**Lattice parameter b, shear modulus, density and minimum optical phonon frequency for a set of crystals of space group Pm**

Listed below are the lattice parameter b, shear modulus, density and minimum optical phonon frequency of 10 crystals of space group Pm, as calculated in LAMMPS with Stillinger-Weber.

```
crystal	b (Å)	shear modulus (GPa)	density (g/cm³)	min. optical phonon at Γ (cm⁻¹)
Hg6TeSe3S2	4.28	19	8.1	38
CdHg3Te2Se2	4.42	18	7.6	42
Cd2Hg2Te3Se	4.51	18	7.0	45
Cd2Hg2Te3S	4.47	18	6.9	47
Zn2Hg2SeS3	4.01	24	6.4	55
Zn5HgTe6	4.35	20	6.1	41
Zn2Cd2TeSe3	4.21	30	5.6	71
Zn6Te3Se2S	4.13	33	5.3	62
Zn2Cd2Se3S	4.11	34	5.3	79
ZnCd3SeS3	4.10	39	4.9	89
```

Among these crystals, the minimum optical phonon frequency is highest for ZnCd3SeS3 (89 cm⁻¹) and lowest for Hg6TeSe3S2 (38 cm⁻¹). Crystals with a higher minimum optical phonon frequency tend to have a lower density, although the relation is not strict. Compared with Zn5HgTe6, Cd2Hg2Te3Se has the higher minimum optical phonon frequency (45 cm⁻¹ against 41 cm⁻¹) and nevertheless the higher density (7.0 g/cm³ against 6.1 g/cm³), contrary to the tendency. The 6 crystals that contain mercury have a mean minimum optical phonon frequency of 45 cm⁻¹, against 75 cm⁻¹ for the remaining crystals.

Whether each of these crystals can actually be prepared is not determined by calculations of this type, and several exist only on paper.